### Table of minimum direct gaps for crystals of space group P-3m1

Calculated values (HSE06, VASP 6.6.1) of the minimum direct gaps for 12 crystals of space group P-3m1 follow. Before these calculations, each structure was relaxed with PBE+D3(BJ). The mean atomic mass column follows directly from each formula.

| crystal | minimum direct gap (eV) | mean atomic mass (u) |
|---|---|---|
| GeSn3Se6S2 | 1.080 | 80.6 |
| Ti2SnS6 | 1.192 | 45.2 |
| In2SeS | 1.402 | 85.2 |
| SiSn3Se6S2 | 1.435 | 76.8 |
| GaInS2 | 1.935 | 62.2 |
| ZrSnS4 | 2.371 | 56.4 |
| HfSnS4 | 2.461 | 70.9 |
| HfSnO4 | 3.889 | 60.2 |
| MgB2Cl8 | 4.914 | 30.0 |
| MgH2O2 | 6.411 | 11.7 |
| Li2MgO2 | 6.971 | 14.0 |
| MgB2F8 | 10.581 | 18.0 |

On the whole, as minimum direct gap rises, mean atomic mass falls, with some departures. An exception: HfSnS4, with minimum direct gap 2.461 eV, has a mean atomic mass of 70.9 u, while Ti2SnS6, with minimum direct gap 1.192 eV, has 45.2 u. So HfSnS4 has the larger minimum direct gap, but its mean atomic mass is higher.

The trend fails for MgB2F8 and MgH2O2 as well: although MgB2F8 has the larger minimum direct gap of the two (10.581 eV, compared with 6.411 eV for MgH2O2), its mean atomic mass of 18.0 u is higher than the 11.7 u of MgH2O2. Minimum direct gap ranges from 1.080 eV for GeSn3Se6S2 to 10.581 eV for MgB2F8. The 4 crystals that contain magnesium have a mean minimum direct gap of 7.219 eV, the others one of 1.971 eV.